The table below gives the effective electron mass, band gap and effective hole mass for 7 crystals of space group R3m. All numbers come from PW91 calculations run in SIESTA. These results do not prove that the crystals can be made. Some of the crystals exist only on paper.

```
crystal      electron mass (mₑ)  band gap (eV)  hole mass (mₑ)
AlInAs2                    0.03           0.34             0.1
GaInP2                     0.06           0.48             0.1
Al4Ga3As2P5                0.39           1.03             0.2
Mg3Hg2SeS4                 0.11           0.52             0.3
Cd4HgS5                    0.09           0.66             0.3
Ba4GeTe4Se                 0.35           0.85             0.6
InAgPt3O8                  0.52           0.53             2.8
```

Most crystals with a larger band gap also show a larger effective electron mass. This does not have to hold for every pair. One exception can be seen when Ba4GeTe4Se is compared with InAgPt3O8. Ba4GeTe4Se has the larger band gap, 0.85 eV against 0.53 eV. But its effective electron mass is smaller, 0.35 mₑ against 0.52 mₑ. The band gap ranges from 0.34 eV for AlInAs2 to 1.03 eV for Al4Ga3As2P5. The 3 crystals that contain indium have a mean band gap of 0.45 eV. The other crystals have a mean band gap of 0.77 eV.